## Density and shear modulus across crystals of space group P4/mmm

The table covers 16 crystals of space group P4/mmm. Each row gives the density and shear modulus as calculated with SevenNet-l3i5 in SevenNet 0.13.0.

```
crystal    density (g/cm³)  shear modulus (GPa)
Ti2CN                5.074                  161
GaAlN2               5.676                  122
Sr2SiGeO6            5.734                  115
La2AlFeO6            6.552                   90
Ca2ZrTiO6            4.000                   87
Ba2MnSnO6            6.556                   84
Ba2TaSnO6            7.546                   78
Sr2TiPbO6            6.268                   74
Co5Pd                9.355                   67
SrAl2PbO6            6.579                   57
ZrSn2PbO6            6.896                   51
LiLaTa2O6            7.627                   48
ZnAlW2              12.574                   43
Mg2TeSe              4.454                   30
TiAl5CoMo            4.750                   23
RbKBr2               3.366                    6
```

The density ranges from 3.366 g/cm³ for RbKBr2 up to 12.574 g/cm³ for ZnAlW2. In this table the shear modulus and the density show no clear relation.